## Table of formation energy, density and mean nearest-neighbour distance for crystals of space group Pnnm

For this report I calculated the formation energy, density and mean nearest-neighbour distance of 11 crystals of space group Pnnm with SevenNet-0, using SevenNet, and the results are collected in the table.

```json
[
  {"crystal": "Ca3In2P4", "formation energy (eV/atom)": -0.835, "density (g/cm³)": 3.614, "mean nearest-neighbour distance (Å)": 2.69},
  {"crystal": "CaI2", "formation energy (eV/atom)": -1.751, "density (g/cm³)": 3.789, "mean nearest-neighbour distance (Å)": 3.14},
  {"crystal": "Ca3In2As4", "formation energy (eV/atom)": -0.847, "density (g/cm³)": 4.534, "mean nearest-neighbour distance (Å)": 2.79},
  {"crystal": "CoB4", "formation energy (eV/atom)": -0.178, "density (g/cm³)": 4.610, "mean nearest-neighbour distance (Å)": 1.77},
  {"crystal": "FeS2", "formation energy (eV/atom)": -0.533, "density (g/cm³)": 4.897, "mean nearest-neighbour distance (Å)": 2.22},
  {"crystal": "FeSe2", "formation energy (eV/atom)": -0.375, "density (g/cm³)": 7.084, "mean nearest-neighbour distance (Å)": 2.37},
  {"crystal": "CrSb2", "formation energy (eV/atom)": 0.010, "density (g/cm³)": 7.162, "mean nearest-neighbour distance (Å)": 2.69},
  {"crystal": "FeTe2", "formation energy (eV/atom)": -0.218, "density (g/cm³)": 8.087, "mean nearest-neighbour distance (Å)": 2.55},
  {"crystal": "FeSb2", "formation energy (eV/atom)": -0.074, "density (g/cm³)": 8.110, "mean nearest-neighbour distance (Å)": 2.57},
  {"crystal": "CoCuSn2", "formation energy (eV/atom)": -0.024, "density (g/cm³)": 8.219, "mean nearest-neighbour distance (Å)": 2.60},
  {"crystal": "PtO2", "formation energy (eV/atom)": -0.495, "density (g/cm³)": 11.120, "mean nearest-neighbour distance (Å)": 2.02}
]
```

I found the highest formation energy for CrSb2, at 0.010 eV/atom, while the lowest belongs to CaI2, at −1.751 eV/atom. As far as I can see, the formation energy tends to be higher where the density is higher, with some exceptions. An example that breaks the pattern is PtO2 compared with CrSb2. Its density (11.120 g/cm³) is higher than that of CrSb2 (7.162 g/cm³), and still its formation energy (−0.495 eV/atom) is lower than the 0.010 eV/atom of CrSb2.